Using CP2K at the PBE+D3 level, we calculated the effective electron mass and band gap of 6 crystals of space group C2/m that contain oxygen. The results are tabulated below. The geometries used here were obtained from an earlier relaxation with PBEsol.

```
crystal     electron mass (mₑ)  band gap (eV)
Al2InCu3O6                0.60           1.23
AlIn2Cu3O6                0.54           0.66
Sr2ZnTeO6                 0.38           1.53
Mg5Zn2O7                  0.31           2.66
MgZnO2                    0.27           2.13
In2Ge2O7                  0.24           1.99
```

The effective electron mass and the band gap broadly move in opposite directions: crystals with a larger effective electron mass mostly show a smaller band gap. Mg5Zn2O7 and In2Ge2O7 go against this tendency. Mg5Zn2O7 has the larger effective electron mass (0.31 mₑ against 0.24 mₑ), yet its band gap is larger (2.66 eV against 1.99 eV).